Below, the table shows the density, formation energy and volume per atom of 9 crystals of space group Immm, as we calculate them with PBEsol in the unnamed code. We obtain the mean atomic mass from the formula, not from the calculations.

```
crystal,density (g/cm³),formation energy (eV/atom),volume per atom (Å³),mean atomic mass (u)
Ta6VC7,13.559,-0.6449,10.68,87.2
Ag4Pt,12.836,0.0095,16.21,125.3
GeSn3O8,6.707,-1.7099,11.49,46.4
Zr4HfS10,4.859,-1.3463,19.68,57.6
Ca3Ga8,4.926,-0.4692,20.78,61.6
WB4,8.923,-0.1615,8.45,45.4
Au4Pt,19.706,0.0238,16.57,196.6
Cu4Pt,12.255,-0.0666,12.18,89.9
InBi,9.271,0.0075,29.00,161.9
```

As a rule, the table shows a higher density for crystals whose mean atomic mass is higher. InBi does not follow this trend. Its mean atomic mass is higher than that of Ta6VC7 (161.9 u against 87.2 u), but its density is lower (9.271 g/cm³ against 13.559 g/cm³). The volume per atom explains the result. It is 29.00 Å³ for InBi and 10.68 Å³ for Ta6VC7. Density is mean atomic mass divided by this volume, so the roomier structure of InBi makes it the less dense crystal despite its heavier atoms. The same happens with Zr4HfS10 and WB4. Zr4HfS10 has the higher mean atomic mass, at 57.6 u compared with 45.4 u for WB4, but its density is lower, at 4.859 g/cm³ against 8.923 g/cm³. Although its atoms are heavier, Zr4HfS10 is less dense than WB4 because each atom occupies more space (19.68 Å³ compared with 8.45 Å³). Density equals mean atomic mass over volume per atom, so this difference decides the result.